For 6 crystals that contain lead I give here the maximum atomic spin moment and mean nearest-neighbour distance. The values come from my own calculations with rev-vdW-DF2, run in VASP. The column of mean atomic mass needs no calculation, since the formula fixes it.

| crystal | structure | max. spin moment of an atom (μB) | mean atomic mass (u) | mean nearest-neighbour distance (Å) |
|---|---|---|---|---|
| FePb2N2 | I4/mmm | 3.0 | 100 | 2.089 |
| MnPbCl6 | R3 | 2.8 | 59 | 2.351 |
| NiPbI4 | C2/m | 1.2 | 129 | 2.862 |
| VPbO3 | P4mm | 0.9 | 61 | 1.944 |
| TaRuPb2O6 | Pmm2 | 0.7 | 79 | 2.098 |
| CuGe2Pb3O6 | P4mm | 0.1 | 77 | 2.161 |

The mean nearest-neighbour distance ranges from 1.944 Å for VPbO3 to 2.862 Å for NiPbI4. The mean atomic mass does not follow the mean nearest-neighbour distance in any clear way here.